Below are 17 point defects in crystals that contain nitrogen with their maximum gap near the Fermi level, defect formation energy and maximum shift of a host atom. We computed them with PBEsol, using VASP.

| crystal | crystal structure | defect | max. gap near the Fermi level (eV) | defect formation energy (eV) | max. shift of a host atom (Å) |
|---|---|---|---|---|---|
| Si2GeN4 | P2_1/m | Si interstitial, cell of 29 atoms | 1.277 | 3.5 | 2.429 |
| AlGaInN3 | P3m1 | N interstitial, cell of 25 atoms | 0.327 | 2.9 | 0.676 |
| BN | zinc blende | N interstitial, cell of 55 atoms | 1.575 | 12.0 | 0.624 |
| Ba2ZnN2 | I4/mmm | Ba interstitial, cell of 26 atoms | 0.277 | 2.3 | 0.616 |
| Al3Ga2InN6 | P3m1 | H interstitial, cell of 37 atoms | 0.720 | 1.7 | 0.548 |
| SiGeSnN4 | Cc | N vacancy (site 1 of 4), cell of 27 atoms | 0.720 | 2.1 | 0.410 |
| SiGe3Sn2N8 | C2/m | N vacancy (next to 1 Ge, 1 Si and 2 Sn), cell of 27 atoms | 0.323 | 1.9 | 0.309 |
| Si3Ge3N8 | P-6 | Si-on-N antisite (next to 2 Ge and 1 Si), cell of 28 atoms | 2.058 | 5.7 | 0.248 |
| Sc4Al3GaN8 | Pm | Al vacancy (site 1 of 3), cell of 31 atoms | 0.656 | 7.2 | 0.215 |
| Al4GaInN6 | Cm | In-on-Al antisite (site 2 of 4), cell of 36 atoms | 2.307 | 3.4 | 0.211 |
| Ga3In2N5 | R3m | Ga-on-In antisite (site 1 of 2), cell of 30 atoms | 0.300 | -1.5 | 0.177 |
| Sc2AlInN4 | P3m1 | Sc-on-Al antisite, cell of 32 atoms | 1.824 | -1.3 | 0.144 |
| Sc2AlN3 | P-3m1 | Al vacancy, cell of 23 atoms | 0.659 | 8.2 | 0.124 |
| BC2N | Pmm2 | B vacancy, cell of 31 atoms | 0.741 | 5.7 | 0.110 |
| HfIN | – | N vacancy, sheet, cell of 23 atoms | 0.642 | 3.6 | 0.076 |
| Ga5InN6 | Cm | N vacancy (site 2 of 6), cell of 35 atoms | 1.637 | 3.8 | 0.063 |
| Y2ScAlN4 | R3m | N vacancy (next to 6 Y), cell of 31 atoms | 0.238 | 3.8 | 0.059 |

There is no clear trend between defect formation energy and maximum shift of a host atom among these crystals. The Si interstitial in Si2GeN4 has the largest maximum shift of a host atom, at 2.429 Å. The N vacancy in Y2ScAlN4 has the smallest maximum shift of a host atom, at 0.059 Å. Of the crystals, 4 contain germanium. Their mean maximum shift of a host atom is 0.849 Å, against 0.280 Å for the others. All defects are neutral, and their energies refer to exchange of atoms with the pure elements.